We computed the density and mean nearest-neighbour distance of 9 crystals of space group P6_3/mmc at the revPBE level in GPAW 26.7.0, and the table gathers the values.

| crystal | density (g/cm³) | mean nearest-neighbour distance (Å) |
|---|---|---|
| Ag | 9.73 | 2.9525 |
| ZrAs | 6.64 | 2.7187 |
| Ti2Ga | 5.54 | 2.6736 |
| GaMo2 | 9.29 | 2.6207 |
| NaNbS2 | 4.05 | 2.6045 |
| Ni2Ge | 8.67 | 2.4130 |
| BeCuAs | 5.52 | 2.4004 |
| TiC | 4.04 | 2.0968 |
| C | 3.45 | 1.5478 |

The density and the mean nearest-neighbour distance largely go together in this set: a higher density usually comes with a larger mean nearest-neighbour distance. One exception is given by GaMo2 and ZrAs: the density is higher for GaMo2 (9.29 g/cm³) than for ZrAs (6.64 g/cm³), while the mean nearest-neighbour distance is smaller for GaMo2 (2.6207 Å) than for ZrAs (2.7187 Å).

A second exception is Ni2Ge, which has a higher density than Ti2Ga (8.67 g/cm³ against 5.54 g/cm³), yet its mean nearest-neighbour distance is smaller than that of Ti2Ga (2.4130 Å against 2.6736 Å). The mean nearest-neighbour distance is largest for Ag (2.9525 Å) and smallest for C (1.5478 Å).